Calculated mean nearest-neighbour distance, electron affinity and ionisation energy: films that contain copper

For each of 20 films that contain copper, the table gives mean nearest-neighbour distance, electron affinity and ionisation energy. These are PBE results obtained with Quantum ESPRESSO.

| crystal | crystal structure | film | mean nearest-neighbour distance (Å) | electron affinity (eV) | ionisation energy (eV) |
|---|---|---|---|---|---|
| CuBiSCl2(100) | Cmcm | 6.0 Å | 2.42 | 4.5 | 5.9 |
| AlIn2Cu3O6(100) | C2/m | 14.3 Å | 1.89 | 5.5 | 5.7 |
| AlInCu2Se4(11-20) | P-3m1 | 7.9 Å | 2.38 | 4.0 | 5.7 |
| CuTe2Br(010) | P2_1/c | 4.8 Å | 2.48 | 5.3 | 5.4 |
| CuCl(10-10) | wurtzite | 10.0 Å | 2.28 | 4.1 | 5.4 |
| CuInS2(110) | I-42d | 3.9 Å | 2.32 | 4.1 | 5.4 |
| InCuSe2(110) | I-42d | 4.2 Å | 2.46 | 4.1 | 5.2 |
| CuBr(110) | zinc blende | 10.1 Å | 2.42 | 4.0 | 5.0 |
| Cu2O(111) | Pn-3m | 7.5 Å | 1.86 | 4.3 | 4.9 |
| Cu2ICl(010) | Pmc2_1 | 7.0 Å | 2.38 | 3.2 | 4.8 |
| MgTiCu2O4(010) | C2/m | 6.1 Å | 1.87 | 3.3 | 4.8 |
| SrCu2O3(100) | Cmmm | 8.0 Å | 1.99 | 4.2 | 4.2 |
| LaCuSeO(100) | P4/nmm | 4.1 Å | 2.35 | 2.9 | 4.0 |
| BaGaCuP2(100) | I-4m2 | 4.0 Å | 2.46 | 3.4 | 3.8 |
| CaCuP(11-20) | P6_3/mmc | 4.0 Å | 2.43 | 2.9 | 3.8 |
| LaCuSO(11-20) | P-6m2 | 6.0 Å | 2.17 | 1.9 | 3.6 |
| SrCaCu2Sb2(11-20) | P-3m1 | 9.0 Å | 2.79 | 3.0 | 3.4 |
| BaCuP(11-20) | P6_3/mmc | 8.5 Å | 2.57 | 2.4 | 2.9 |
| RbCuTe(100) | P4/nmm | 11.8 Å | 2.88 | 2.3 | 2.8 |
| Cs2CuAgO2(010) | C2/m | 11.8 Å | 2.23 | 1.5 | 2.5 |

AlIn2Cu3O6(100) has the largest electron affinity in the table (5.5 eV), Cs2CuAgO2(010) the smallest (1.5 eV). Crystals with a higher ionisation energy mostly have a larger electron affinity as well. Compare AlInCu2Se4(11-20) and Cu2O(111): ionisation energy 5.7 eV against 4.9 eV, electron affinity 4.0 eV against 4.3 eV. Here the higher ionisation energy comes with an electron affinity that is smaller. Of the crystals listed, 4 contain indium. Their mean electron affinity is 4.4 eV, against 3.3 eV for the others.